Listed are 13 crystals of three elements with their Poisson's ratio, elastic constant C44, elastic constant C11 and formation energy, as calculated by MACE-MPA-0 in MACE 0.3.16.

```
crystal,Poisson's ratio,C44 (GPa),C11 (GPa),formation energy (eV/atom)
LiAg7O4 (R-3m),0.46,5,72.39,-0.378
FeNiSb (P-62m),0.41,13,159.48,0.104
InB4Sb5 (R3m),0.35,19,148.69,0.347
Zr2V3Mn (R-3m),0.36,37,194.65,-0.092
FeNi2Pd (R3m),0.31,75,299.26,0.057
Hg2Ir2O7 (Fd-3m),0.32,81,225.68,-0.761
Ti2AsC (R-3m),0.29,94,289.27,-0.869
GaFe2Pt (F-43m),0.38,96,216.90,-0.262
CdFeCo2 (P4/mmm),0.30,96,229.40,0.131
Co2NiRu (R3m),0.28,108,415.96,0.141
FeCoPt2 (I-4m2),0.33,123,278.21,-0.144
Al6Co5Rh (P4/mmm),0.25,132,313.41,-0.680
B2SeC (I-42d),0.24,170,309.54,0.100
```

No consistent tendency linking the elastic constant C44 to the formation energy is observed in the table. The formation energy is highest for InB4Sb5, with 0.347 eV/atom, and lowest for Ti2AsC, with -0.869 eV/atom.